Here are 6 crystals of space group P4/mmm that contain oxygen, and for each one we've got the volume per atom and minimum direct gap, computed with PBEsol using the unnamed plane-wave code.

```
crystal    volume per atom (Å³)  minimum direct gap (eV)
LiMg6GaO8                   9.3                    3.104
HfTiO4                      9.9                    1.378
Sr2TiSnO6                  12.6                    2.348
K2TaNbO6                   12.7                    1.971
ScNbPb2O6                  13.3                    1.389
Ba3ZnN2O                   21.4                    0.326
```

Ba3ZnN2O has the largest volume per atom here, 21.4 Å³. At the other end is LiMg6GaO8, with 9.3 Å³. Volume per atom and minimum direct gap mostly pull in opposite directions in this table. One exception is K2TaNbO6 against HfTiO4: K2TaNbO6 has the larger volume per atom (12.7 Å³ versus 9.9 Å³), but its minimum direct gap is larger, 1.971 eV versus 1.378 eV.